The table below gives the shear modulus, maximum zone-centre phonon frequency without LO shift and bulk modulus of 9 crystals of three elements. All values were obtained from SevenNet-l3i5 calculations carried out in SevenNet.

| crystal | shear modulus (GPa) | max. phonon at Γ, no LO shift (cm⁻¹) | bulk modulus (GPa) |
|---|---|---|---|
| Ta2NbC3 (C2/m) | 159.19 | 644.6 | 314.9 |
| HfTiN2 (P-6m2) | 127.67 | 738.6 | 276.7 |
| HfWC (P3m1) | 84.02 | 529.8 | 245.7 |
| HfTiC2 (Pmmn) | 173.28 | 678.1 | 240.8 |
| Hf2AlB2 (Cmmm) | 91.34 | 884.1 | 190.3 |
| MnNiP2 (P-3m1) | 42.65 | 284.6 | 161.1 |
| Mg4Zn3O7 (R-3m) | 78.41 | 602.2 | 154.9 |
| In5BN6 (Cm) | 57.42 | 752.3 | 135.7 |
| Al5As3P2 (R3m) | 34.79 | 422.9 | 75.0 |

A higher bulk modulus is, on the whole, accompanied by a higher shear modulus. The comparison of HfTiN2 with HfTiC2 runs counter to this trend. Although HfTiN2 has the higher bulk modulus of the two (276.7 GPa against 240.8 GPa), its shear modulus is lower (127.67 GPa against 173.28 GPa). HfTiC2 shows the highest shear modulus (173.28 GPa) and Al5As3P2 the lowest (34.79 GPa).